We calculated the elastic constant C11, volume per atom, elastic constant C12 and Poisson's ratio of 10 crystals with the fcc structure with MEAM, using LAMMPS. The results are shown in the table below.

```
crystal  C11 (GPa)  volume per atom (Å³)  C12 (GPa)  Poisson's ratio
Ni           261.7                 10.92        151            0.287
Co           279.3                 11.06        152            0.303
Cu           176.4                 11.79        125            0.339
Ir           600.5                 14.16        257            0.248
Pd           234.6                 14.71        177            0.383
Pt           358.6                 15.03        255            0.394
Al           114.6                 16.54         62            0.336
Ti           148.6                 17.65         89            0.312
Li            16.2                 21.25         11            0.311
Mg            52.0                 23.20         29            0.287
```

There is a tendency in the table: where the volume per atom is larger, the elastic constant C11 is usually lower. It is a tendency, not a strict law, so some crystals may not follow it. We can see an exception when we compare Ir with Ni. Ir has the larger volume per atom (14.16 Å³ against 10.92 Å³), and yet its elastic constant C11 of 600.5 GPa is higher than the 261.7 GPa of Ni. Of all the crystals in the table, Mg has the largest volume per atom, at 23.20 Å³, and Ni has the smallest volume per atom, at 10.92 Å³.